## Calculated Poisson's ratio, elastic constant C11 and elastic constant C13 of crystals that contain aluminium

The table below lists Poisson's ratio, elastic constant C11 and elastic constant C13 for 10 crystals that contain aluminium, all calculated at the MACE-MPA-0 level with MACE.

```
crystal      structure  Poisson's ratio  C11 (GPa)  C13 (GPa)
LaAl3Ag2        P6/mmm             0.28     127.80         57
Sc2AlGa3N6        P31m             0.30     244.80         86
Al3PN2            P3m1             0.30     218.53         92
BaAl2SnO6           R3             0.30     294.19         49
LaYAl2O6            R3             0.31     283.98         83
Al2In4Sb3P3       P3m1             0.32      90.38         34
TiAlN2            P3m1             0.33     309.24        142
AlGaBi2           P3m1             0.33      67.08         30
TiAlBi2O6           R3             0.33     210.31         63
AlPd2Si2         P-3m1             0.43     150.73        109
```

Across these crystals, Poisson's ratio does not follow elastic constant C13 in any obvious way. For Poisson's ratio, the range runs from 0.28 for LaAl3Ag2 up to 0.43 for AlPd2Si2.